Table of maximum atomic spin moment and density of states near the Fermi level for point defects in crystals that contain iron

Each row gives one of 11 point defects in crystals that contain iron, with the maximum atomic spin moment and density of states near the Fermi level calculated with HSE06 in the unnamed plane-wave code. Relaxation of the crystal structures was done first, with PBEsol.

```
crystal,crystal structure,defect,max. spin moment of an atom (μB),DOS within 0.4 eV of the Fermi level (states/eV per atom)
FePd3,Cu3Au type,"Mn-doped, cell of 32 atoms",4.37,0.40
FeNiPt2,P4/mmm,25% Co,3.71,0.26
FeNi3,Cu3Au type,"Rh-doped, cell of 32 atoms",3.52,0.22
Zr6Al2Fe,P-62m,"Fe-on-Zr antisite (13-fold site), cell of 27 atoms",3.40,0.72
FeCo2Si,Heusler,"Rh-doped, cell of 32 atoms",3.34,0.11
Fe2Co3Ge,P-3m1,"Cr-doped, cell of 36 atoms",3.32,0.14
Fe,fcc,"close pair of Ir dopants, cell of 27 atoms",3.04,0.49
Fe6Ge2B,P-62m,"Fe-on-Ge antisite, cell of 27 atoms",3.02,0.30
Fe11Si5,Pm-3m,"Co-doped, cell of 32 atoms",2.95,0.37
Fe3Ge,P6_3/mmc,"Co-doped, cell of 24 atoms",2.92,0.34
Fe5SiB2,I4/mcm,"Ga-doped, cell of 32 atoms",2.81,0.28
```

The maximum atomic spin moment does not follow the density of states near the Fermi level in any clear way here. The largest maximum atomic spin moment is found for Mn-doped FePd3 and the smallest for Ga-doped Fe5SiB2, with 4.37 μB and 2.81 μB.